Point defects in crystals that contain germanium compared by distance to the site's neighbours, maximum gap near the Fermi level and substitution energy

For 17 point defects in crystals that contain germanium we calculated distance to the site's neighbours, maximum gap near the Fermi level and substitution energy with PBEsol, using the unnamed plane-wave code, and collected the results in the table.

| crystal | crystal structure | defect | mean distance to neighbours (Å) | max. gap near the Fermi level (eV) | substitution energy (eV) |
|---|---|---|---|---|---|
| MgGeAs2 | I-42d | Se-doped, cell of 32 atoms | 2.614 | 0.33 | 1.666 |
| MgCu2GeTe4 | I-42m | Cd-doped, cell of 32 atoms | 2.786 | 0.33 | -0.062 |
| GeNi2O4 | spinel | In-doped, cell of 28 atoms | 2.144 | 0.52 | -0.751 |
| Sc2Ge2Te4Se | Cm | Sn-doped, cell of 36 atoms | 3.036 | 0.53 | 2.769 |
| GeSn2Se5S | – | Bi-doped, sheet, cell of 27 atoms | 2.830 | 0.60 | 0.925 |
| CdGeP2 | I-42d | Zn-doped, cell of 32 atoms | 2.336 | 0.82 | 1.111 |
| MgGeP2 | I-42d | Cu-doped, cell of 40 atoms | 2.302 | 1.01 | 1.488 |
| Ca4GeN4 | P2_1/c | Pb-doped, cell of 36 atoms | 2.172 | 1.25 | 3.346 |
| GeN2 | Pa-3 | B-doped, cell of 24 atoms | 1.415 | 1.32 | 1.716 |
| Ge3N4 | Fd-3m | C-doped, cell of 28 atoms | 1.988 | 1.36 | 3.259 |
| GeSnO4 | P2/c | H-doped, cell of 24 atoms | 2.100 | 2.02 | 4.128 |
| SiGeSn2O8 | P2 | Al-doped, cell of 48 atoms | 1.900 | 2.13 | -1.562 |
| HfGeO4 | I4_1/a | F-doped, cell of 24 atoms | 2.083 | 2.99 | 1.465 |
| Mg2GeO4 | spinel | Sn-doped, cell of 56 atoms | 1.962 | 3.00 | 0.692 |
| GeO2 | P3_121 | P-doped, cell of 27 atoms | 1.553 | 3.19 | -0.246 |
| Zr2HfGeO8 | Pm | Sc-doped, cell of 24 atoms | 2.048 | 3.99 | 2.693 |
| ZrHfGe2O8 | I-4 | Si-doped, cell of 24 atoms | 1.673 | 4.09 | -3.035 |

Crystals with a larger maximum gap near the Fermi level mostly have a smaller distance to the site's neighbours. An exception appears with Sc-doped Zr2HfGeO8 (maximum gap near the Fermi level 3.99 eV, distance to the site's neighbours 2.048 Å) and B-doped GeN2 (maximum gap near the Fermi level 1.32 eV, distance to the site's neighbours 1.415 Å): the crystal with the larger maximum gap near the Fermi level, Sc-doped Zr2HfGeO8, has the larger distance to the site's neighbours. A close match in maximum gap near the Fermi level does not mean a close distance to the site's neighbours: In-doped GeNi2O4 (0.52 eV, 2.144 Å) and Sn-doped Sc2Ge2Te4Se (0.53 eV, 3.036 Å) show this. Of the crystals in the table, 3 contain hafnium. Their mean maximum gap near the Fermi level is 3.69 eV, and that of the others is 1.31 eV. We treat the defects as neutral, with energies for atoms exchanged with the pure elements.